### The phonon-limited electron mobility at 300 K and effective hole mass of crystals that contain indium

We calculated the phonon-limited electron mobility at 300 K and effective hole mass of 7 crystals that contain indium with r2SCAN, using VASP 6.6.1, and collect the results here. Mobilities combine HSE06 bands (VASP) with GGA electron–phonon couplings (Quantum ESPRESSO).

```
crystal        structure  electron mobility at 300 K (cm²/(V s))  hole mass (mₑ)
InAsO3               R3m                                    59.3             2.2
YSc2InN4              Cm                                   252.5             0.7
TiInAu      half-Heusler                                   259.9             0.9
InAlN2            Pmc2_1                                   744.7             0.6
ScAlIn2N4             Cm                                   778.0             1.4
AlGa2InAs4         P-4m2                                  6191.9             0.1
LiInC       half-Heusler                                  6263.2             0.1
```

As a rule, the effective hole mass is smaller where the phonon-limited electron mobility at 300 K is higher, with some exceptions. The trend does not hold for ScAlIn2N4 and YSc2InN4. With 778.0 cm²/(V s) against 252.5 cm²/(V s), ScAlIn2N4 has the higher phonon-limited electron mobility at 300 K, and still its effective hole mass, at 1.4 mₑ, is larger than that of YSc2InN4, at 0.7 mₑ.